## Effective electron mass, elastic constant C11, bulk modulus and Poisson's ratio computed for crystals that contain indium

Calculated quantities: effective electron mass, elastic constant C11, bulk modulus and Poisson's ratio. Set: 6 crystals that contain indium. Method: PBEsol. Program: SIESTA.

| crystal | structure | electron mass (mₑ) | C11 (GPa) | bulk modulus (GPa) | Poisson's ratio |
|---|---|---|---|---|---|
| AlIn2P3 | I-4m2 | 0.12 | 127.61 | 71.66 | 0.29 |
| In2CdO4 | spinel | 0.15 | 171.07 | 136.26 | 0.36 |
| AlGaIn2O6 | P-6m2 | 0.22 | 274.41 | 183.68 | 0.31 |
| AlInO3 | R32 | 0.26 | 351.66 | 194.29 | 0.30 |
| ScInO3 | P6_3/mmc | 0.28 | 265.36 | 163.04 | 0.33 |
| ScInO3 | R32 | 0.33 | 286.48 | 170.80 | 0.33 |

Of all entries, ScInO3 (R32) has the largest effective electron mass, 0.33 mₑ, and AlIn2P3 the smallest, 0.12 mₑ. The data show a tendency for a higher elastic constant C11 to go with a larger effective electron mass. The tendency does not hold for AlGaIn2O6 compared with ScInO3 (P6_3/mmc). Although the elastic constant C11 of AlGaIn2O6 is higher (274.41 GPa against 265.36 GPa), its effective electron mass, 0.22 mₑ, is smaller than the 0.28 mₑ of ScInO3 (P6_3/mmc).